We start with 11 point defects in crystals that contain copper. Their distance to the site's neighbours and change in volume per atom were calculated with PBE in GPAW, and the table shows the results.

```
crystal,crystal structure,defect,mean distance to neighbours (Å),change in volume (%)
InCuGeS4,I-4,"Si-doped, cell of 35 atoms",2.18,-2.4
CuO,P4_2/mmc,25% Ag,2.20,8.0
CuI,zinc blende,"S-doped, cell of 32 atoms",2.22,-2.6
FeCu2GeS4,I-42m,"In-doped, cell of 32 atoms",2.51,2.6
Al2CuRh,P4/mmm,25% Fe,2.53,-1.8
MgCuP,Pnma,"Cd-doped, cell of 24 atoms",2.61,4.2
GaInCu2Se4,I-4,"Ag-doped, cell of 32 atoms",2.62,1.6
BaCu,P6_3/mmc,25% Pd,2.62,1.5
LaCu2Sn2,P4/nmm,25% Sb,2.63,-0.1
Cu3Sn,P6_3/mmc,"Al-doped, cell of 24 atoms",2.67,-2.1
ZrCuSiAs,P4/nmm,"Ta-doped, cell of 32 atoms",2.73,-0.8
```

There is no obvious tendency connecting distance to the site's neighbours and change in volume per atom in this table, so one cannot be used to guess the other. The change in volume per atom ranges from -2.6 % for S-doped CuI up to 8.0 % for CuO with 25% Ag.